The table lists the lattice parameter a and density of 12 crystals of space group P4/mmm that contain tungsten, calculated with r2SCAN+SOC in the unnamed code.

| crystal | a (Å) | density (g/cm³) |
|---|---|---|
| WTeO6 | 3.777 | 6.289 |
| Ti3Zn2W | 3.183 | 8.118 |
| TiTaAl5W | 3.913 | 7.218 |
| Ti3Al2W | 3.233 | 6.562 |
| Ti3Ru2W | 3.080 | 9.835 |
| Ta3WMo2 | 3.218 | 15.242 |
| TaAl6W | 3.822 | 7.165 |
| W5Mo3 | 3.160 | 15.852 |
| NbAl6W | 3.820 | 5.947 |
| Ti3Cu2W | 3.146 | 8.444 |
| WMoSi4 | 3.206 | 8.111 |
| TiAl6W | 3.798 | 5.398 |

- Among these crystals, the lattice parameter a is largest for TiTaAl5W (3.913 Å) and smallest for Ti3Ru2W (3.080 Å).
- As a tendency, the density decreases as the lattice parameter a increases, so crystals with a larger lattice parameter a mostly show a lower density.
- TiTaAl5W goes against this tendency: its lattice parameter a is larger than that of WTeO6 (3.913 Å against 3.777 Å), yet its density is higher (7.218 g/cm³ against 6.289 g/cm³).
- Ta3WMo2 and Ti3Zn2W form another exception: Ta3WMo2 has the larger lattice parameter a (3.218 Å against 3.183 Å), but its density of 15.242 g/cm³ is higher than the 8.118 g/cm³ of Ti3Zn2W.